Crystals with the zinc-blende structure: calculated lattice parameter a, phonon-limited hole mobility at 300 K and lattice thermal conductivity at 300 K

Using Quantum ESPRESSO with PBEsol, we computed the lattice parameter a, phonon-limited hole mobility at 300 K and lattice thermal conductivity at 300 K of 7 crystals with the zinc-blende structure, and the table reports the results. For the mobility, the bands were fitted to HSE06 in VASP, and the electron–phonon couplings come from a GGA in Quantum ESPRESSO.

```
crystal   a (Å)  hole mobility at 300 K (cm²/(V s))  lattice thermal conductivity at 300 K (W/(m K))
SiC      4.3561                               168.7                                           461.78
BSb      5.2249                              1857.5                                           361.29
AlN      4.3763                                26.3                                           277.01
BeS      4.8389                               152.3                                           188.34
AlAs     5.6738                               188.2                                            73.57
AlSb     6.1555                               461.8                                            41.77
ZnSe     5.6296                                76.8                                            19.49
```

In general, the lattice thermal conductivity at 300 K is lower where the lattice parameter a is larger, with some exceptions. An example that departs from the trend is BSb. Its lattice parameter a of 5.2249 Å lies above the 4.3763 Å of AlN, yet its lattice thermal conductivity at 300 K is higher: 361.29 W/(m K) against 277.01 W/(m K). Although the lattice parameter a of SiC (4.3561 Å) is close to that of AlN (4.3763 Å), their lattice thermal conductivities at 300 K differ clearly, at 461.78 W/(m K) and 277.01 W/(m K).